The table contains 6 crystals of space group P3m1 together with their effective hole mass, band gap and volume per atom, which were calculated with revPBE+D3(BJ) in SIESTA.

| crystal | hole mass (mₑ) | band gap (eV) | volume per atom (Å³) |
|---|---|---|---|
| ZnCd2Te2Se | 0.220 | 0.701 | 29.802 |
| MgCd2Te2Se | 0.267 | 0.775 | 31.310 |
| Ga3InSe4 | 0.167 | 0.563 | 25.846 |
| Ga8Te2Se3S3 | 0.291 | 0.410 | 24.193 |
| Al3AsP2 | 0.321 | 1.294 | 20.784 |
| Al8Te2Se3S3 | 0.311 | 0.337 | 23.909 |

When the crystals were compared, those with a larger volume per atom mostly had a smaller effective hole mass. MgCd2Te2Se and Ga3InSe4 went against this. With 31.310 Å³, MgCd2Te2Se had a larger volume per atom than Ga3InSe4, which had 25.846 Å³. Even so, the effective hole mass of MgCd2Te2Se, 0.267 mₑ, was larger than that of Ga3InSe4, 0.167 mₑ.